Results for crystals that contain niobium: volume per atom and density of states near the Fermi level

Below are 16 crystals that contain niobium. Their volume per atom and density of states near the Fermi level come from LDA calculations run in ABINIT. The mean atomic mass is read off the formula, so it does not depend on the calculations.

```
crystal            volume per atom (Å³)  DOS within 0.2 eV of the Fermi level (states/eV per atom)  mean atomic mass (u)
Ta2NbN3 (P-6m2)                  10.403                                                      0.083                  82.8
NbAlRu2 (Heusler)                14.086                                                      0.090                  80.5
NbN (WC type)                    10.488                                                      0.123                  53.5
TaNbC2 (R-3m)                    10.782                                                      0.336                  74.5
NbC (rock salt)                  10.862                                                      0.357                  52.5
NbSi2 (P6_422)                   14.142                                                      0.386                  49.7
NbN (rock salt)                  10.341                                                      0.426                  53.5
NbWMo2 (Heusler)                 15.582                                                      0.495                 117.2
TaNbMo2 (Heusler)                15.962                                                      0.569                 116.4
TiNbN2 (P-6m2)                    9.902                                                      0.593                  42.2
Nb3Os (Pm-3n)                    16.393                                                      0.666                 117.2
NbP (rock salt)                  15.560                                                      0.702                  61.9
TaNbRu2 (P4/mmm)                 15.244                                                      0.828                 119.0
NbAs (rock salt)                 17.358                                                      0.844                  83.9
TiNbMo2 (Heusler)                15.441                                                      1.022                  83.2
Nb3Sn (Pm-3n)                    17.818                                                      1.452                  99.4
```

Sorting by density of states near the Fermi level roughly sorts by volume per atom as well, in the same direction. This does not hold for TiNbN2 against NbAlRu2. With 0.593 states/eV per atom its density of states near the Fermi level is higher than the 0.090 states/eV per atom of NbAlRu2, but its volume per atom is smaller: 9.902 Å³ compared with 14.086 Å³.